**Niobium vacancies: maximum shift of a host atom, density of states near the Fermi level and outward shift of the neighbours**

The table lists the maximum shift of a host atom, density of states near the Fermi level and outward shift of the neighbours of 13 niobium vacancies. All values were calculated with PBE in VASP 6.6.1.

| crystal | crystal structure | defect | max. shift of a host atom (Å) | DOS within 0.4 eV of the Fermi level (states/eV per atom) | mean outward shift of neighbours (Å) |
|---|---|---|---|---|---|
| TaNbCo6 | P4/mmm | Nb vacancy, cell of 31 atoms | 0.1 | 1.05 | −0.10 |
| Ti5Nb3Si8 | Cmmm | Nb vacancy (next to 2 Nb, 8 Si and 2 Ti), cell of 31 atoms | 0.3 | 0.67 | −0.11 |
| Ti3NbSi4 | Pmmm | Nb vacancy, cell of 31 atoms | 0.1 | 0.65 | −0.07 |
| Nb2InC | P6_3/mmc | Nb vacancy, cell of 31 atoms | 0.1 | 0.46 | 0.00 |
| Ta2Nb2Al10CuAg | I4/mmm | Nb vacancy, cell of 31 atoms | 0.6 | 0.42 | 0.08 |
| Nb2GaC | P6_3/mmc | Nb vacancy, cell of 31 atoms | 0.1 | 0.42 | 0.00 |
| Ti2NbN3 | I4/mmm | Nb vacancy, cell of 29 atoms | 0.1 | 0.40 | 0.02 |
| NbV2N3 | P-6m2 | Nb vacancy, cell of 23 atoms | 0.1 | 0.35 | 0.06 |
| Nb2WCN2 | P3m1 | Nb vacancy (next to 6 N), cell of 23 atoms | 0.1 | 0.32 | 0.08 |
| Ta3NbC4 | P-6m2 | Nb vacancy, cell of 31 atoms | 0.1 | 0.31 | 0.04 |
| TaNbCN | P-6 | Nb vacancy (3-fold site), cell of 35 atoms | 0.2 | 0.30 | 0.22 |
| Zr3NbC4 | R-3m | Nb vacancy, cell of 31 atoms | 0.1 | 0.28 | 0.09 |
| Ta2NbC3 | Immm | Nb vacancy, cell of 29 atoms | 0.1 | 0.28 | 0.04 |

The 7 crystals that contain carbon have a mean density of states near the Fermi level of 0.34 states/eV per atom, the rest one of 0.59 states/eV per atom. Crystals with a larger outward shift of the neighbours tend to have a lower density of states near the Fermi level. Compare the Nb vacancy in Ta2Nb2Al10CuAg and the Nb vacancy in Ta3NbC4. The outward shift of the neighbours is 0.08 Å for the Nb vacancy in Ta2Nb2Al10CuAg and 0.04 Å for the Nb vacancy in Ta3NbC4, so the Nb vacancy in Ta2Nb2Al10CuAg has the larger outward shift of the neighbours. Still, its density of states near the Fermi level of 0.42 states/eV per atom is higher than the 0.31 states/eV per atom of the Nb vacancy in Ta3NbC4.